All the values in the table below come from calculations, not measurements: PBEsol in Quantum ESPRESSO was used to work out the substitution energy, change in volume per atom and density of states near the Fermi level of 13 oxygen-doped crystals.

```
crystal   crystal structure                     defect  substitution energy (eV)  change in volume (%)  DOS within 0.4 eV of the Fermi level (states/eV per atom)
WMo3N4                P-6m2  O-doped, cell of 32 atoms                    -0.053                   0.5                                                      0.423
Hf2Ti3N5               C2/m  O-doped, cell of 30 atoms                    -1.558                   0.3                                                      0.389
ZrHfN2               P4/nmm  O-doped, cell of 32 atoms                    -1.009                   0.2                                                      0.327
HfN               rock salt  O-doped, cell of 32 atoms                    -0.908                   0.2                                                      0.289
Hf4CN3                 R-3m  O-doped, cell of 32 atoms                    -1.119                   0.1                                                      0.253
TiN               NiAs type  O-doped, cell of 36 atoms                    -1.852                   0.1                                                      0.379
ZrHf3N4              P4/mmm  O-doped, cell of 32 atoms                    -1.095                   0.0                                                      0.327
CrMo3CN3               P3m1  O-doped, cell of 32 atoms                    -1.413                   0.0                                                      0.483
Hf2TiN3                Immm  O-doped, cell of 30 atoms                    -1.091                   0.0                                                      0.387
Ti2N               P4_2/mnm  O-doped, cell of 24 atoms                    -1.393                  -0.1                                                      0.505
ZrN               NiAs type  O-doped, cell of 36 atoms                    -1.605                  -0.1                                                      0.392
ScN               rock salt  O-doped, cell of 32 atoms                    -3.111                  -0.4                                                      0.070
YSc2N3                P-3m1  O-doped, cell of 24 atoms                    -3.239                  -0.6                                                      0.087
```

The change in volume per atom ranges from -0.6 % for O-doped YSc2N3 up to 0.5 % for O-doped WMo3N4. In most cases, a crystal whose change in volume per atom is larger also has a higher substitution energy. Compared with O-doped Hf2TiN3, O-doped Hf2Ti3N5 has the larger change in volume per atom (0.3 % against 0.0 %), yet its substitution energy of -1.558 eV is lower than the -1.091 eV of O-doped Hf2TiN3.

The defect energies are for neutral defects, with atoms exchanged with the pure elements.